# Calculated mean nearest-neighbour distance, minimum optical phonon frequency, formation energy and maximum zone-centre phonon frequency without LO shift of crystals that contain titanium

In the table I have put together the mean nearest-neighbour distance, minimum optical phonon frequency, formation energy and maximum zone-centre phonon frequency without LO shift of 17 crystals that contain titanium. I calculated every value myself in UPET at the PET-OMat-S level.

| crystal | structure | mean nearest-neighbour distance (Å) | min. optical phonon at Γ (cm⁻¹) | formation energy (eV/atom) | max. phonon at Γ, no LO shift (cm⁻¹) |
|---|---|---|---|---|---|
| TiIn | P4/mmm | 3.00 | 160.72 | -0.163 | 228.3 |
| TiTaCoRu | P4mm | 2.64 | 125.45 | -0.400 | 281.7 |
| Zr3TiAl3Sn | Pm | 2.92 | 72.05 | -0.403 | 310.0 |
| Ti2TaCo3 | Cm | 2.48 | 75.54 | -0.166 | 314.6 |
| ZrTi2NbSi4 | Cmmm | 2.63 | -69.25 | -0.477 | 383.6 |
| BaTi2Sb2S | P4/mmm | 2.71 | 67.68 | -0.933 | 406.9 |
| TiVSi4 | F222 | 2.50 | 190.83 | -0.517 | 454.9 |
| TiTaN | P3m1 | 2.13 | 145.02 | -1.157 | 546.3 |
| Ti2Sn2Pb3C3 | P3m1 | 2.35 | -40.41 | 1.007 | 601.6 |
| TiRu3CN3 | P3m1 | 2.00 | -118.67 | 0.140 | 643.9 |
| Ti4AlCdC2 | P-6m2 | 2.33 | 67.24 | -0.658 | 644.4 |
| ZrHfTiN3 | C2/m | 2.20 | 119.80 | -1.709 | 650.4 |
| TiTaVB3 | Imm2 | 2.20 | 195.88 | -0.481 | 652.5 |
| TiNbC2 | P-6m2 | 2.25 | 144.18 | -0.150 | 653.5 |
| ZrTi2MoC4 | C2/m | 2.18 | 142.98 | -0.662 | 695.7 |
| ZrTi2CrC4 | C2/m | 2.14 | 108.77 | -0.541 | 706.7 |
| SrTiCuH6 | F-43m | 1.93 | 134.10 | -0.064 | 1424.9 |

At the top of the range for formation energy is Ti2Sn2Pb3C3 with 1.007 eV/atom, and at the bottom is ZrHfTiN3 with -1.709 eV/atom. I also checked whether the minimum optical phonon frequency depends on the formation energy, but the values in the table show no clear link. The negative entries among the phonon frequencies are imaginary frequencies. Their presence tells me that this form of the structure is not stable. Calculations like these do not show whether all of these crystals can actually be made, and some of them exist only on paper.